**A look at density of states near the Fermi level and change in volume per atom in point defects in crystals that contain aluminium**

For 7 point defects in crystals that contain aluminium, the density of states near the Fermi level and change in volume per atom shown below come from calculations with r2SCAN, run in GPAW 26.7.0.

```
crystal    crystal structure                      defect  DOS within 0.4 eV of the Fermi level (states/eV per atom)  change in volume (%)
YAl3              Cu3Au type                      25% Ca                                                      0.290                 0.657
Ti3VAl2C2               P3m1                       25% N                                                      0.443                −0.886
V2AlC               P6_3/mmc                    12.5% Zn                                                      0.538                −0.079
LiAl2Pd              Heusler  Mn-doped, cell of 32 atoms                                                      0.238                −0.721
AlNi               CsCl type                      25% Zn                                                      0.488                −0.216
YAl2Ge2                P-3m1  Bi-doped, cell of 30 atoms                                                      0.311                 2.967
BaAlSi                 P-6m2  La-doped, cell of 24 atoms                                                      0.433                −2.494
```

In this table, change in volume per atom and density of states near the Fermi level show no clear relation to each other. Bi-doped YAl2Ge2 tops the list for change in volume per atom with 2.967 %, while La-doped BaAlSi comes last with −2.494 %.